### Crystals that contain germanium: band gap and effective electron mass

We calculated the band gap and effective electron mass of 10 crystals that contain germanium with PBE, using Quantum ESPRESSO, and the results are listed below.

| crystal | band gap (eV) | electron mass (mₑ) |
|---|---|---|
| La3Ge2N3O4 (I-4m2) | 0.34 | 0.27 |
| SiGe3Pb4C8 (I-4m2) | 0.48 | 0.07 |
| Si5GeP8 (Cc) | 0.56 | 0.40 |
| Ge3Sn3N8 (Pm) | 0.56 | 0.14 |
| Hf4Ni4SiGe3 (P-43m) | 0.60 | 0.64 |
| GeSnN2 (R3m) | 0.84 | 0.31 |
| GeSiC2 (P3m1) | 1.70 | 0.33 |
| ZrGeO4 (Pmn2_1) | 1.80 | 0.38 |
| Ge3SeS5 (C2) | 2.01 | 0.40 |
| HfSiGeO6 (P2) | 4.36 | 0.66 |

The effective electron mass ranges from 0.07 mₑ for SiGe3Pb4C8 up to 0.66 mₑ for HfSiGeO6. On the whole, a larger effective electron mass goes with a larger band gap in this table. Expect some exceptions. The tendency does not hold for Hf4Ni4SiGe3 and ZrGeO4. The effective electron mass of Hf4Ni4SiGe3 is 0.64 mₑ and that of ZrGeO4 is 0.38 mₑ, but the band gap of Hf4Ni4SiGe3 (0.60 eV) is smaller than that of ZrGeO4 (1.80 eV). The 3 crystals that contain nitrogen have a mean effective electron mass of 0.24 mₑ. For the others the mean is 0.41 mₑ.